Calculated band gaps of crystals of three elements

For 18 crystals of three elements, the band gaps were calculated with evGW0@r2SCAN, using VASP. The results are gathered in the table below. The crystal structures were relaxed beforehand with r2SCAN, a different method from the one used for these values. Unlike the other columns, the mean atomic mass does not come from the calculations but from the formula of each crystal.

| crystal | structure | mean atomic mass (u) | band gap (eV) |
|---|---|---|---|
| GaBP2 | P3m1 | 35.62 | 1.04 |
| AlGa7N8 | P3m1 | 39.19 | 3.73 |
| Si3SnO8 | Cmmm | 27.58 | 6.43 |
| ZrInAu | half-Heusler | 134.34 | 0.67 |
| CaWO4 | I4_1/a | 47.99 | 6.63 |
| Mg4TeSe3 | Pm-3m | 57.72 | 2.60 |
| PbZrO3 | cubic perovskite | 69.28 | 2.76 |
| IrSbTe | P2_13 | 147.19 | 0.85 |
| GaAlN2 | Pmc2_1 | 31.18 | 4.80 |
| Ga3As2P | I-4m2 | 65.00 | 2.01 |
| In3As2P | I-4m2 | 87.55 | 0.60 |
| Li2SnF6 | P321 | 27.40 | 10.70 |
| BaCN2 | R-3m | 44.34 | 4.84 |
| TiPtGe | half-Heusler | 105.19 | 1.42 |
| Li2HfF6 | P-31m | 34.04 | 12.67 |
| BaZrO3 | I4/mcm | 55.31 | 5.00 |
| AlGa2Sb3 | I-4m2 | 88.62 | 1.30 |
| TaIrSn | half-Heusler | 163.96 | 1.32 |

The band gap ranges from 0.60 eV for In3As2P to 12.67 eV for Li2HfF6. Crystals with a larger band gap tend to have a lower mean atomic mass.

We should not read too much into this tendency. For PbZrO3 the band gap is 2.76 eV and for GaBP2 it is 1.04 eV, so PbZrO3 has the larger band gap. Its mean atomic mass, however, is higher, at 69.28 u against 35.62 u. AlGa2Sb3 and TaIrSn have nearly the same band gap (1.30 eV and 1.32 eV), but clearly different mean atomic masses: 88.62 u and 163.96 u.